Films with (11-20) faces: ionisation energy, minimum direct gap and electron affinity

The table lists the ionisation energy, minimum direct gap and electron affinity of 7 films with (11-20) faces, calculated with optB88-vdW in SIESTA. Before these calculations, the crystal structures were relaxed with PBEsol.

```
crystal          crystal structure    film  ionisation energy (eV)  minimum direct gap (eV)  electron affinity (eV)
Si2GeC(11-20)                 P3m1   7.0 Å                     4.8                    0.448                     4.4
Sn2TeS(11-20)                 R-3m   8.5 Å                     4.6                    0.770                     3.9
Ga2InAs3(11-20)               P3m1   8.2 Å                     5.0                    1.136                     3.9
Al2GaAs3(11-20)               P3m1   8.0 Å                     5.4                    1.499                     4.2
Pb2SeS(11-20)                 P3m1   4.2 Å                     4.9                    1.578                     3.6
GaP(11-20)                wurtzite  15.3 Å                     5.3                    1.699                     4.0
YAlO3(11-20)                  R-3c   7.9 Å                     6.6                    4.070                     2.5
```

The highest ionisation energy belongs to YAlO3(11-20), at 6.6 eV, and the lowest ionisation energy to Sn2TeS(11-20), at 4.6 eV. As a tendency, the minimum direct gap is larger where the ionisation energy is higher. Si2GeC(11-20) breaks this tendency: its ionisation energy is higher than that of Sn2TeS(11-20) (4.8 eV against 4.6 eV), yet its minimum direct gap is smaller (0.448 eV against 0.770 eV).